Longitudinal speed of sound, minimum optical phonon frequency, density and transverse speed of sound of crystals of space group I-4m2

We calculated the longitudinal speed of sound, minimum optical phonon frequency, density and transverse speed of sound of 15 crystals of space group I-4m2 with PET-OMat-S, using UPET 0.3.1. The results are listed below.

```
crystal      longitudinal speed of sound (km/s)  min. optical phonon at Γ (cm⁻¹)  density (g/cm³)  transverse speed of sound (km/s)
Al2InSbP2                                   5.2                               68              3.8                              2.94
VSi2BiO8                                    6.9                              122              5.4                              3.74
In5As2P3                                    4.3                               46              4.9                              2.43
In2BSb2As                                   3.9                               43              5.6                              2.09
Al5In2N7                                    8.0                               84              4.6                              4.52
SrZnPdGe2                                   4.0                               45              6.6                              2.10
Cd2HgSe2S                                   3.3                               27              5.9                              1.62
Hf4CN2                                      5.5                              129             13.2                              3.17
Be2Cd3TeS4                                  4.3                               26              4.5                              1.94
Sc5Al2InN8                                  7.5                              109              3.8                              3.76
CoNi2Si3Ge3                                 5.4                               85              6.2                              2.39
Zn2HgTe2Se                                  3.3                               28              6.2                              1.79
Be4CdSe3S2                                  5.6                               51              4.1                              3.16
AlGa2Sb3                                    4.2                               57              4.9                              2.47
Al3P2N                                      8.5                              127              2.6                              4.82
```

Compared pair by pair, the crystal whose longitudinal speed of sound is higher usually has the higher transverse speed of sound too. Be2Cd3TeS4 and SrZnPdGe2 go against this tendency. Be2Cd3TeS4 has the higher longitudinal speed of sound (4.3 km/s against 4.0 km/s), yet its transverse speed of sound is lower: 1.94 km/s against 2.10 km/s. Averaged over the 4 crystals that contain nitrogen, the longitudinal speed of sound is 7.4 km/s. For the rest it is 4.6 km/s.